For this part of the report, 7 crystals that contain oxygen were calculated with PBE in Quantum ESPRESSO, and their band gap and mean nearest-neighbour distance are given in the table.

| crystal | band gap (eV) | mean nearest-neighbour distance (Å) |
|---|---|---|
| SrNbAl2O6 (P4/mmm) | 0.00 | 1.982 |
| BaTiAl2O6 (P4/mmm) | 0.42 | 1.997 |
| Li2PbO3 (C2/c) | 1.07 | 2.167 |
| LaCrO3 (R-3c) | 1.56 | 2.069 |
| Ba3CaTi4O12 (Im-3m) | 1.78 | 2.160 |
| LiIO3 (P6_3) | 3.62 | 1.889 |
| LiLaHf3PbO9 (P3m1) | 3.64 | 2.092 |

Li2PbO3 had the largest mean nearest-neighbour distance of all the crystals, 2.167 Å, whereas the mean nearest-neighbour distance of LiIO3 was the smallest, 1.889 Å. Within this set of crystals, mean nearest-neighbour distance and band gap showed no clear connection.